I ran PBEsol calculations in Quantum ESPRESSO 7.5 for 10 films that contain oxygen, and the table gives the electron affinity, maximum atomic spin moment and ionisation energy that came out of them.

```
crystal         crystal structure    film  electron affinity (eV)  max. spin moment of an atom (μB)  ionisation energy (eV)
LiNiO2(100)                  C2/m   4.7 Å                    6.46                             0.628                     6.7
HfVO4(100)                   Cmmm   6.5 Å                    5.77                             0.736                     6.1
NiWO4(001)                   P2/c   9.8 Å                    5.95                             1.487                     6.4
TaCrO4(110)                I4_1md   7.0 Å                    5.32                             2.271                     6.0
LiCoPO4(100)                  I-4   4.8 Å                    4.87                             2.372                     5.3
MnO2(001)                    Pnma   4.6 Å                    5.91                             2.415                     6.5
Li2MnO2F(010)                  Cc   4.4 Å                    3.66                             2.827                     4.1
La2FeS2O2(010)               C2/m   3.9 Å                    2.79                             2.858                     3.0
LiMnPO4(100)                  I-4   9.7 Å                    3.86                             3.839                     5.5
MnWO4(001)                   P2/c  10.0 Å                    4.41                             3.855                     5.3
```

As a tendency, the electron affinity falls as the maximum atomic spin moment rises in this table. MnO2(001) and TaCrO4(110) go against this: with 2.415 μB against 2.271 μB, MnO2(001) has the larger maximum atomic spin moment, while its electron affinity (5.91 eV) is larger than that of TaCrO4(110) (5.32 eV). Another case I want to point out involves MnWO4(001) and Li2MnO2F(010). I obtain a maximum atomic spin moment of 3.855 μB for MnWO4(001) and 2.827 μB for Li2MnO2F(010), so MnWO4(001) has the larger maximum atomic spin moment. The electron affinity of MnWO4(001), however, is larger, with 4.41 eV for MnWO4(001) against 3.66 eV for Li2MnO2F(010).